We start from a table of 12 crystals that contain silicon. The columns give the densities of states near the Fermi level, which were obtained from PBE calculations run in SIESTA. Before these calculations, the crystal structures had been relaxed with r2SCAN. The mean atomic mass needs no calculation of the electronic structure. The formula is enough to give it.

```
crystal,structure,mean atomic mass (u),DOS within 0.2 eV of the Fermi level (states/eV per atom)
TaSi2,P6_422,79.0,0.35
TaSiC2,P3m1,58.3,0.28
Si3GePb2,F222,95.2,0.48
Pd4Si3Ge2,Amm2,72.8,0.34
Zr2SiC,Pmmn,55.6,0.26
NiSi,Pnma,43.4,0.28
Si3GeSnC3,Cm,39.0,0.10
ZrV2MoSi4,Pmm2,50.2,0.65
Si4GeC5,Cm,24.5,0.10
Ta3NbSi4,Pmmm,93.5,0.40
Pd4Si3Sn2,Amm2,83.0,0.41
Ta2Si3Ge,F222,86.5,0.58
```

There is a clear tendency here: where the mean atomic mass is higher, the density of states near the Fermi level is usually higher too. An exception appears with TaSi2 and ZrV2MoSi4. Although TaSi2 has the higher mean atomic mass (79.0 u against 50.2 u), its density of states near the Fermi level of 0.35 states/eV per atom is lower than the 0.65 states/eV per atom of ZrV2MoSi4. Among the crystals, 4 contain carbon. Their density of states near the Fermi level averages 0.18 states/eV per atom, and that of the other crystals averages 0.44 states/eV per atom.